The table lists the calculated density, Fermi velocity and mean nearest-neighbour distance of 14 crystals of space group P6/mmm, obtained with PBEsol in the unnamed code. The column of mean atomic mass comes from the formula, not from the calculations.

```json
[
  {"crystal": "ScC2", "density (g/cm³)": 4.675, "mean Fermi velocity (×10⁵ m/s)": 6.53, "mean atomic mass (u)": 23.0, "mean nearest-neighbour distance (Å)": 1.88},
  {"crystal": "CrB2", "density (g/cm³)": 5.512, "mean Fermi velocity (×10⁵ m/s)": 2.66, "mean atomic mass (u)": 24.5, "mean nearest-neighbour distance (Å)": 1.89},
  {"crystal": "ScP2", "density (g/cm³)": 3.666, "mean Fermi velocity (×10⁵ m/s)": 8.13, "mean atomic mass (u)": 35.6, "mean nearest-neighbour distance (Å)": 2.52},
  {"crystal": "YC2", "density (g/cm³)": 6.474, "mean Fermi velocity (×10⁵ m/s)": 6.33, "mean atomic mass (u)": 37.6, "mean nearest-neighbour distance (Å)": 1.99},
  {"crystal": "ZrC2", "density (g/cm³)": 6.791, "mean Fermi velocity (×10⁵ m/s)": 8.58, "mean atomic mass (u)": 38.4, "mean nearest-neighbour distance (Å)": 2.03},
  {"crystal": "LiCu2", "density (g/cm³)": 6.098, "mean Fermi velocity (×10⁵ m/s)": 9.90, "mean atomic mass (u)": 44.7, "mean nearest-neighbour distance (Å)": 2.41},
  {"crystal": "NaCu2", "density (g/cm³)": 4.771, "mean Fermi velocity (×10⁵ m/s)": 10.04, "mean atomic mass (u)": 50.0, "mean nearest-neighbour distance (Å)": 2.57},
  {"crystal": "MoSi2", "density (g/cm³)": 6.171, "mean Fermi velocity (×10⁵ m/s)": 6.49, "mean atomic mass (u)": 50.7, "mean nearest-neighbour distance (Å)": 2.51},
  {"crystal": "ZrP2", "density (g/cm³)": 5.321, "mean Fermi velocity (×10⁵ m/s)": 7.11, "mean atomic mass (u)": 51.1, "mean nearest-neighbour distance (Å)": 2.53},
  {"crystal": "LaAl2", "density (g/cm³)": 4.545, "mean Fermi velocity (×10⁵ m/s)": 4.58, "mean atomic mass (u)": 64.3, "mean nearest-neighbour distance (Å)": 2.87},
  {"crystal": "BaSi2", "density (g/cm³)": 4.438, "mean Fermi velocity (×10⁵ m/s)": 5.49, "mean atomic mass (u)": 64.5, "mean nearest-neighbour distance (Å)": 2.72},
  {"crystal": "NaHg2", "density (g/cm³)": 10.117, "mean Fermi velocity (×10⁵ m/s)": 9.46, "mean atomic mass (u)": 141.4, "mean nearest-neighbour distance (Å)": 2.99},
  {"crystal": "KAu2", "density (g/cm³)": 8.734, "mean Fermi velocity (×10⁵ m/s)": 10.04, "mean atomic mass (u)": 144.3, "mean nearest-neighbour distance (Å)": 2.93},
  {"crystal": "W", "density (g/cm³)": 18.989, "mean Fermi velocity (×10⁵ m/s)": 3.80, "mean atomic mass (u)": 183.8, "mean nearest-neighbour distance (Å)": 2.58}
]
```

- Among these crystals, NaHg2 has the largest mean nearest-neighbour distance, at 2.99 Å, and ScC2 the smallest mean nearest-neighbour distance, at 1.88 Å.
- As a tendency, a higher mean atomic mass is found together with a larger mean nearest-neighbour distance.
- Against this tendency, ScP2 has a larger mean nearest-neighbour distance than ZrC2 (2.52 Å and 2.03 Å) and still a lower mean atomic mass (35.6 u and 38.4 u).
- NaCu2 and W have nearly the same mean nearest-neighbour distance (2.57 Å and 2.58 Å) but clearly different values of mean atomic mass (50.0 u and 183.8 u).